Films with (0001) faces: ionisation energy, minimum direct gap and electron affinity

For 7 films with (0001) faces we calculated the ionisation energy, minimum direct gap and electron affinity with r2SCAN+D3(BJ), using VASP 6.6.1. The results are collected in the table below. The structures were not relaxed in this step but had already been optimised with PBE.

```
crystal         crystal structure                     film  ionisation energy (eV)  minimum direct gap (eV)  electron affinity (eV)
Ge5Se4O6(0001)                  –  10 Å, Se at the surface                     5.6                    0.209                   5.412
Ge3N4(0001)                P6_3/m                    7.8 Å                     6.2                    1.031                   5.154
Li3Bi(0001)              P6_3/mmc                   12.8 Å                     3.1                    1.310                   2.032
Si3N4(0001)                P6_3/m                    5.9 Å                     6.4                    2.692                   3.703
GeO2(0001)                      –   10 Å, O at the surface                     8.7                    3.914                   4.859
Lu2O3(0001)                 P-3m1                   17.3 Å                     6.9                    4.589                   2.352
Al2O3(0001)                  R-3c                   17.5 Å                     6.9                    5.582                   1.312
```

The largest minimum direct gap in the table is that of Al2O3(0001) (5.582 eV), and the smallest is that of Ge5Se4O6(0001) (0.209 eV). The ionisation energy and the minimum direct gap broadly increase together across the table. The comparison of GeO2(0001) with Al2O3(0001) runs counter to this trend. Although GeO2(0001) has the higher ionisation energy of the two (8.7 eV against 6.9 eV), its minimum direct gap is smaller (3.914 eV against 5.582 eV). Separating the table into the 4 crystals that contain oxygen and the others gives mean minimum direct gaps of 3.574 eV and 1.678 eV respectively.